### Crystals of four elements: transverse speed of sound and Poisson's ratio

Calculations with vdW-DF-cx, run in SIESTA 5.4.2, provide the transverse speed of sound and Poisson's ratio of the 17 crystals of four elements listed below.

```
crystal     structure  transverse speed of sound (km/s)  Poisson's ratio
Sc2AlGaN4      P4/mmm                             5.699            0.196
Sc2AlInN4      P4/mmm                             5.071            0.210
Li2TaSbO6          R3                             3.905            0.205
KLaSn2O6       P4/mmm                             3.710            0.261
LiZrAlPd        F-43m                             3.429            0.255
BaNb2PbO6       Fm-3m                             3.099            0.326
MgCdGe2P4         I-4                             2.897            0.291
LiMgPdSn        F-43m                             2.490            0.281
Rb2NaYF6        Fm-3m                             2.455            0.245
Li2BiSbO6          R3                             2.392            0.296
LiMgPtSn        F-43m                             2.245            0.293
RbSr3AsSe2     P4/mmm                             2.176            0.274
Sc2GaInSe6         R3                             2.066            0.355
AlHgSbSe          R3m                             1.843            0.326
NaGa2TlTe4       I422                             1.746            0.265
Ba2CuO2F         R-3m                             1.605            0.373
Cd2HgSeS2        P3m1                             1.487            0.391
```

Among the crystals in the table, Cd2HgSeS2 has the highest Poisson's ratio, at 0.391, while Sc2AlGaN4 has the lowest, at 0.196. As a rule, those crystals whose transverse speed of sound is higher have a Poisson's ratio that is lower. Not every crystal fits. BaNb2PbO6 has a higher transverse speed of sound than NaGa2TlTe4 (3.099 km/s against 1.746 km/s), but a higher Poisson's ratio (0.326 against 0.265). Those 4 crystals in the table that contain selenium average 0.337 in Poisson's ratio, while the others average 0.269.

Such calculations leave open whether every crystal listed can be made. Some exist only on paper.